For 12 crystals of three elements, the table gives mean nearest-neighbour distance, effective hole mass and effective electron mass as calculated with rVV10 in VASP 6.6.1.

```
crystal            mean nearest-neighbour distance (Å)  hole mass (mₑ)  electron mass (mₑ)
ZrPtS4 (C2/m)                                   2.4882            0.86                 0.4
YAl3N4 (P-43m)                                  1.9878            1.56                 0.3
CrMo3O12 (Pm)                                   1.7524            1.78                 1.5
ZrSn3S8 (P-3m1)                                 2.6150            0.69                 0.5
Sc2Ge2Se5 (P-3m1)                               2.7596            0.64                 0.2
C8NCl4 (P-1)                                    1.4661            4.31                 3.2
Th2Se3S3 (Pm)                                   2.5966            1.31                 0.5
Ge4Se3S (R3m)                                   2.6149            0.19                 0.4
H4C8N (P-1)                                     1.1778            2.95                 2.2
Sc2Ge2O5 (P-3m1)                                2.2235            1.83                 0.7
ThSe2S (Pm)                                     2.6510            1.45                 0.4
Si2SnO6 (C2)                                    1.6744            2.90                 0.5
```

Of all entries, Sc2Ge2Se5 has the largest mean nearest-neighbour distance (2.7596 Å) and H4C8N the smallest (1.1778 Å). A larger effective hole mass tends to go with a smaller mean nearest-neighbour distance. One exception is ThSe2S. Its effective hole mass is larger than that of ZrPtS4, 1.45 mₑ against 0.86 mₑ, but its mean nearest-neighbour distance is larger, 2.6510 Å against 2.4882 Å.